Results for crystals that contain cobalt: density of states near the Fermi level and maximum atomic spin moment

The following 16 crystals that contain cobalt were calculated with PBE in Quantum ESPRESSO 7.5, and the table gives their density of states near the Fermi level and maximum atomic spin moment. Geometry relaxation had been carried out with PBEsol and was not repeated here. Unlike the other columns, the mean atomic mass is obtained from the formula and not computed.

| crystal | DOS within 0.2 eV of the Fermi level (states/eV per atom) | max. spin moment of an atom (μB) | mean atomic mass (u) |
|---|---|---|---|
| InCoAu2 (P3m1) | 0.865 | 1.59 | 141.92 |
| Co2RhIr (R-3m) | 1.387 | 1.73 | 103.25 |
| Co2W (P-3m1) | 1.318 | 1.29 | 100.57 |
| Mn2CoAuGe2 (P-6m2) | 0.793 | 3.06 | 85.17 |
| CoRh (CsCl type) | 1.422 | 2.15 | 80.92 |
| Mn2CoNiSb2 (R3m) | 0.360 | 3.33 | 78.50 |
| Fe4Co2NiPt (Amm2) | 0.818 | 2.76 | 74.38 |
| Co2NiRu (P3m1) | 1.160 | 1.76 | 69.41 |
| CoCu2 (I4/mmm) | 0.798 | 1.67 | 62.01 |
| Co2Cu3 (R-3m) | 0.505 | 1.68 | 61.70 |
| Co3Cu (I4/mmm) | 1.219 | 1.77 | 60.09 |
| MnFeCoNi (P4mm) | 1.025 | 2.34 | 57.10 |
| Fe3Co (P4/mmm) | 0.563 | 2.60 | 56.62 |
| MnCo2Si (Heusler) | 0.292 | 2.85 | 50.22 |
| La2CoSiO6 (P4/mmm) | 0.204 | 1.22 | 46.08 |
| MnCoB2 (P2_1/m) | 0.625 | 1.41 | 33.87 |

The maximum atomic spin moment ranges from 1.22 μB for La2CoSiO6 to 3.33 μB for Mn2CoNiSb2. No clear relation between the maximum atomic spin moment and the density of states near the Fermi level is apparent in this table. The 5 crystals that contain manganese have a mean maximum atomic spin moment of 2.60 μB. For the others the mean is 1.84 μB.